**Minimum direct gaps, crystals of three elements**

The table lists minimum direct gaps for 15 crystals of three elements, calculated with HSE06 in VASP. Structures were relaxed beforehand with PBEsol. Mean atomic mass is not a calculated result. It follows from the formula.

```
crystal,mean atomic mass (u),minimum direct gap (eV)
TaCu3Te4 (P-43m),110.25,2.314
NbPO5 (Pnma),29.12,3.801
Li8CeO6 (R-3),19.44,4.671
GaAl3N4 (P-43m),25.84,4.643
Al2CS (P3m1),24.51,3.228
Al6PN5 (Cm),21.91,1.631
HfGeO4 (P2_12_12),52.52,4.904
HfTiO4 (P2_1/m),48.39,5.309
NbAlO4 (P2_1),30.65,4.214
Y2CdS4 (spinel),59.78,2.103
SrSb2O6 (P-31m),47.46,4.905
SiSn6O8 (P6_3mc),57.89,2.425
AlBP2 (P-4m2),24.93,1.451
La2Hf2O7 (Fd-3m),67.89,5.974
Ga3As2P (Imm2),65.00,1.890
```

Of all entries, La2Hf2O7 has the largest minimum direct gap, 5.974 eV, and AlBP2 the smallest minimum direct gap, 1.451 eV. Between minimum direct gap and mean atomic mass the table shows no evident link. For the 3 crystals that contain hafnium, mean minimum direct gap is 5.396 eV. For all others it is 3.106 eV.